## Elastic constant C11 and Young's modulus for a set of crystals of four elements

Each row of the table is one of 14 crystals of four elements, and the columns give its elastic constant C11 and Young's modulus. The numbers were calculated in MACE 0.3.16 with MACE-MPA-0.

```
crystal      structure  C11 (GPa)  Young's modulus (GPa)
CaCd2SbP          P3m1       73.1                     53
Ga2In2Sb3P         R3m       80.3                     55
CoNiSi2P2          R3m      192.7                     64
GaNi4CuSe8       F-43m       98.1                     72
ZrHfSi2S8        I-4m2      104.2                     75
TiBe2GeO6           R3      343.6                     94
SrZrTeO2        P4/mmm      188.2                     96
Ni3PtRu3Ge4       P3m1      285.3                    122
ZnCo3NiCu3       P-6m2      258.8                    160
Ba2CrReO6        Fm-3m      178.7                    165
RbHf2AlO6       P4/mmm      313.9                    209
AlGa2InO6           R3      335.5                    218
ZrNb5CN5          P4mm      456.6                    239
MnFeCo2Ni4       P-4m2      273.7                    249
```

Across the table, a higher elastic constant C11 tends to go with a higher Young's modulus. Compare TiBe2GeO6 with Ba2CrReO6. Although TiBe2GeO6 has the higher elastic constant C11 (343.6 GPa, against 178.7 GPa), its Young's modulus of 94 GPa is lower than the 165 GPa of Ba2CrReO6.